For 10 crystals that contain mercury, the following table gives the band gaps as calculated with HSE06 in VASP. All calculations start from crystal structures relaxed with PBE. Keep in mind that the mean atomic mass column is taken from the formula, not from the calculations. These results do not show whether each crystal can be made. Some of them exist only on paper so far.

| crystal | structure | mean atomic mass (u) | band gap (eV) |
|---|---|---|---|
| MgHgS2 | P-4m2 | 72.25 | 2.032 |
| K2TiHgTe4 | I-42m | 104.63 | 2.031 |
| TiHgN2 | P3m1 | 69.12 | 2.024 |
| ZnHgSiTe4 | I-4 | 114.92 | 1.770 |
| Zn4HgTeSe4 | Imm2 | 90.56 | 1.308 |
| MgZnHgTe3 | P3m1 | 112.18 | 1.083 |
| Cd3HgTe4 | P-43m | 131.03 | 0.934 |
| HgPbTe2 | P3m1 | 165.75 | 0.779 |
| Cd4Hg2Te5S | P3m1 | 126.74 | 0.261 |
| CsK3Cd2Hg2Sb4 | Pm | 113.60 | 0.172 |

As a rule of thumb, the mean atomic mass tends to be lower where the band gap is larger. There are exceptions. Not all crystals follow this pattern. The band gap is larger for Cd3HgTe4 (0.934 eV) than for CsK3Cd2Hg2Sb4 (0.172 eV), whereas the mean atomic mass of Cd3HgTe4 (131.03 u) is higher than that of CsK3Cd2Hg2Sb4 (113.60 u). ZnHgSiTe4 is a further exception. Its band gap is larger than that of MgZnHgTe3 (1.770 eV against 1.083 eV), yet its mean atomic mass is higher than that of MgZnHgTe3 (114.92 u against 112.18 u).